# Mean nearest-neighbour distances of crystals that contain platinum

Calculations with PET-OMAD-S in UPET 0.3.1 provide the mean nearest-neighbour distances of the 14 crystals that contain platinum shown in the table below. The mean atomic mass given in the table is not a result of the calculations but follows directly from the formula.

```
crystal	structure	mean nearest-neighbour distance (Å)	mean atomic mass (u)
AuPt3	Cmmm	2.771	195.6
PtRhPb4	Cmme	2.900	187.8
PdPt3	Cmmm	2.754	172.9
CuPt3	P-6m2	2.651	162.2
Ag2Au3Pt4Sn3	P-3m1	2.748	161.9
GaPt5P	P4/mmm	2.516	153.7
LiPt3	Cu3Au type	2.704	148.0
CuPt	P4/mmm	2.630	129.3
BaPt2S3	P4_12_12	2.444	103.9
Cu3Pt	Fm-3m	2.525	96.4
Mg2CdPt	P6_3/mmc	2.691	89.0
PtS2	Pa-3	2.402	86.4
Hg2Pt2O7	Fd-3m	2.033	82.1
Ni3PtSi4	Cmc2_1	2.299	60.4
```

In general, the mean atomic mass increases with the mean nearest-neighbour distance, although the correspondence is not strict. Mg2CdPt departs from this tendency. Its mean nearest-neighbour distance is larger than that of GaPt5P (2.691 Å against 2.516 Å), yet its mean atomic mass is lower (89.0 u against 153.7 u). The mean nearest-neighbour distance is largest for PtRhPb4, at 2.900 Å, and smallest for Hg2Pt2O7, at 2.033 Å.